This memo covers 11 crystals of space group Fm-3m. For each, density, mean nearest-neighbour distance and band gap were calculated with PBEsol, using Quantum ESPRESSO.

| crystal | density (g/cm³) | mean nearest-neighbour distance (Å) | band gap (eV) |
|---|---|---|---|
| Ba2ZrTaO6 | 7.6 | 2.203 | 0.000 |
| MgSc6CdC2 | 3.8 | 2.458 | 0.000 |
| TiMnPb2O6 | 8.8 | 2.071 | 0.646 |
| Rb2PdCl6 | 3.4 | 2.579 | 1.170 |
| K3MoF6 | 3.0 | 2.306 | 1.289 |
| Na2TeBr6 | 3.8 | 2.919 | 1.657 |
| NaLaTi2O6 | 5.1 | 2.090 | 1.795 |
| K2AgSbF6 | 3.8 | 2.398 | 1.878 |
| Cs2TiCl6 | 3.3 | 2.621 | 2.249 |
| LaYSc2O6 | 5.4 | 2.164 | 2.491 |
| Cs2SnF6 | 4.3 | 2.264 | 5.718 |

- The density ranges from 3.0 g/cm³ for K3MoF6 to 8.8 g/cm³ for TiMnPb2O6.
- The trend is negative. Crystals whose density is higher usually show a smaller mean nearest-neighbour distance.
- Na2TeBr6 and K3MoF6 do not fit. With 3.8 g/cm³ against 3.0 g/cm³, Na2TeBr6 has the higher density. Its mean nearest-neighbour distance, 2.919 Å, is nonetheless larger than that of K3MoF6, 2.306 Å.
- For crystals that contain oxygen (4 of them), the average density is 6.7 g/cm³. For the others it is 3.6 g/cm³.